Using the unnamed code and r2SCAN0, we calculated the distance to the site's neighbours and gap between filled and empty levels of 6 point defects in crystals that contain copper, and the table that follows lists them for each crystal.

```
crystal     crystal structure                      defect  mean distance to neighbours (Å)  gap between filled and empty levels (eV)
CdCu2SiS4              Pmn2_1  Sb-doped, cell of 32 atoms                           2.4752                                     1.605
ZnCu2SiTe4              I-42m  Hg-doped, cell of 32 atoms                           2.7984                                     1.804
Cu2ZnSnS4                 I-4  Ru-doped, cell of 40 atoms                           2.3393                                     1.836
Cu2HgGeS4              Pmn2_1  Si-doped, cell of 32 atoms                           2.1366                                     2.289
CuPN2                   I-42d   F-doped, cell of 32 atoms                           1.8959                                     3.773
CuBC4N4                 P-43m  As-doped, cell of 40 atoms                           1.6272                                     4.886
```

The gap between filled and empty levels is largest for As-doped CuBC4N4, at 4.886 eV, and smallest for Sb-doped CdCu2SiS4, at 1.605 eV. There is a general tendency in the table for the gap between filled and empty levels to decrease as the distance to the site's neighbours increases. You can see an exception in Hg-doped ZnCu2SiTe4 and Sb-doped CdCu2SiS4: Hg-doped ZnCu2SiTe4 has the larger distance to the site's neighbours of the two, 2.7984 Å compared with 2.4752 Å, and still its gap between filled and empty levels (1.804 eV) is larger than that of Sb-doped CdCu2SiS4 (1.605 eV). A mean gap between filled and empty levels of 1.910 eV is found for the 3 crystals that contain sulfur, against 3.488 eV for all the others.